The table below lists the substitution energy and distance to the site's neighbours of 7 point defects in crystals that contain tantalum, as calculated with PBEsol in GPAW 26.7.0.

| crystal | crystal structure | defect | substitution energy (eV) | mean distance to neighbours (Å) |
|---|---|---|---|---|
| Ta6GeSn | Pm-3 | Si-doped, cell of 32 atoms | −0.37 | 2.862 |
| TaNbCo6 | P4/mmm | Hf-doped, cell of 32 atoms | 0.12 | 2.580 |
| Ta3Fe | Fm-3m | V-doped, cell of 32 atoms | 0.20 | 2.691 |
| Ta | bcc | Hf-doped, cell of 32 atoms | 0.38 | 2.892 |
| TiTaC2 | R-3m | B-doped, cell of 28 atoms | 0.50 | 2.221 |
| Ta2C | CdI2 type | V-doped, cell of 27 atoms | 0.52 | 2.098 |
| ScTaC2 | R-3m | W-doped, cell of 28 atoms | 1.03 | 2.179 |

In general, the higher the substitution energy, the smaller the distance to the site's neighbours, with some exceptions. This does not hold for Hf-doped Ta and Hf-doped TaNbCo6. The substitution energy is 0.38 eV for Hf-doped Ta and 0.12 eV for Hf-doped TaNbCo6, while the distance to the site's neighbours is 2.892 Å and 2.580 Å, so the distance to the site's neighbours of Hf-doped Ta is larger. Among all entries, the substitution energy is highest for W-doped ScTaC2, with 1.03 eV, and lowest for Si-doped Ta6GeSn, with −0.37 eV. Taking separately the 3 crystals that contain carbon, one obtains a mean substitution energy of 0.68 eV. The other crystals give a mean of 0.08 eV.

All defects considered are neutral. Their energies are given for atoms exchanged with the pure elements.